Crystals of space group Cm compared by minimum optical phonon frequency and mean nearest-neighbour distance

Using UPET with PET-MAD-S 1.6, we obtained the minimum optical phonon frequency and mean nearest-neighbour distance of 13 crystals of space group Cm, listed in the table below. Unlike the other columns, the mean atomic mass comes from the formula and not from the calculations.

```
crystal      min. optical phonon at Γ (cm⁻¹)  mean atomic mass (u)  mean nearest-neighbour distance (Å)
InB5N6                                   151                  21.1                               1.5347
Si7C5                                    120                  21.4                               1.8669
Si4GeC5                                  212                  24.5                               1.8923
Ta4VCN4                                  148                  84.3                               2.1707
HfTa2NbC4                                 89                  85.2                               2.2346
ZnCu2SnSe3S                               63                  72.5                               2.3641
CaMg2CdS4                                 58                  41.2                               2.4923
Pt2TeSe2S                                 82                 118.0                               2.5099
Pt6Te5S                                   70                 153.4                               2.5275
Ge2Bi2Se5                                -95                 106.5                               2.6549
Mg7Te5SeS                                 40                  65.7                               2.6576
Al2GaAuSb4                                40                 101.0                               2.6639
GeSnBi2Te5                               -95                 138.6                               2.9412
```

The mean nearest-neighbour distance barely separates Ge2Bi2Se5 (2.6549 Å) from Mg7Te5SeS (2.6576 Å), while the minimum optical phonon frequency does: -95 cm⁻¹ against 40 cm⁻¹. In most pairs of crystals, the one with the larger mean nearest-neighbour distance has the lower minimum optical phonon frequency. An exception appears between Pt2TeSe2S (mean nearest-neighbour distance 2.5099 Å, minimum optical phonon frequency 82 cm⁻¹) and ZnCu2SnSe3S (mean nearest-neighbour distance 2.3641 Å, minimum optical phonon frequency 63 cm⁻¹). The mean nearest-neighbour distance is larger for Pt2TeSe2S, but its minimum optical phonon frequency is higher. The comparison of Pt6Te5S with CaMg2CdS4 gives one more exception. With 2.5275 Å, the mean nearest-neighbour distance of Pt6Te5S is larger than the 2.4923 Å of CaMg2CdS4, but the minimum optical phonon frequency of Pt6Te5S is higher, 70 cm⁻¹ against 58 cm⁻¹. Crystals that contain carbon (4 in the table) reach a mean minimum optical phonon frequency of 142 cm⁻¹, compared with 35 cm⁻¹ for the rest.

The phonon table lists imaginary frequencies as negative values. Any such value shows that the structure in its present form is not stable.